# Cadmium-doped crystals: distance to the site's neighbours and substitution energy

Calculated values of distance to the site's neighbours and substitution energy for 16 cadmium-doped crystals follow. Method: PBEsol, program: VASP.

\begin{tabular}{lrrrr}
\hline
crystal & crystal structure & defect & mean distance to neighbours (Å) & substitution energy (eV) \\
\hline
BaAl4 & I4/mmm & Cd-doped, −1.5\% biaxial strain in the (001) plane, cell of 25 atoms & 2.7335 & -0.1 \\
ZnCu2GeTe4 & I-42m & Cd-doped, cell of 32 atoms & 2.7721 & 0.0 \\
Al2In & CdI2 type & Cd-doped, cell of 27 atoms & 3.0603 & 0.0 \\
Al4Ag3 & I4/mmm & Cd-doped, cell of 35 atoms & 2.8738 & 0.3 \\
InSb & zinc blende & Cd-doped, cell of 32 atoms & 2.7841 & 0.4 \\
In4CuAg & I422 & Cd-doped, cell of 24 atoms & 2.8995 & 0.4 \\
Cu2AgSn & P-6m2 & Cd-doped, cell of 32 atoms & 2.6851 & 0.5 \\
SrAgAs & P6\_3/mmc & Cd-doped, cell of 24 atoms & 2.6440 & 0.7 \\
In2AsP & P3m1 & Cd-doped, cell of 36 atoms & 2.5718 & 0.7 \\
GaInS3 & R32 & Cd-doped, cell of 30 atoms & 2.6447 & 1.3 \\
Y2InN3 & I4/mmm & Cd-doped, cell of 30 atoms & 2.4920 & 1.3 \\
Ga5InP6 & Pmm2 & Cd-doped, cell of 24 atoms & 2.4923 & 1.5 \\
AlMoB & Cmcm & Cd-doped, cell of 30 atoms & 2.4748 & 1.6 \\
Al2Ga3InN6 & P3m1 & Cd-doped, cell of 48 atoms & 2.1640 & 3.5 \\
Li2O & R-3m & Cd-doped, +1.6\% biaxial strain in the (111) plane, cell of 24 atoms & 2.2930 & 4.9 \\
Sc2AlN3 & P-3m1 & Cd-doped, cell of 24 atoms & 2.2705 & 5.3 \\
\hline
\end{tabular}

A higher substitution energy tends to go with a smaller distance to the site's neighbours in this set. Cd-doped In4CuAg and Cd-doped BaAl4 go against this: Cd-doped In4CuAg has the higher substitution energy (0.4 eV against −0.1 eV), yet its distance to the site's neighbours is larger, 2.8995 Å against 2.7335 Å. For the remaining entries the mean substitution energy is 0.9 eV, against 3.4 eV for the 3 that contain nitrogen. Of all entries, Cd-doped Sc2AlN3 reaches the highest substitution energy (5.3 eV), while Cd-doped BaAl4 has the lowest (−0.1 eV).

All defects are taken as neutral, and the energies refer to atoms exchanged with the pure elements.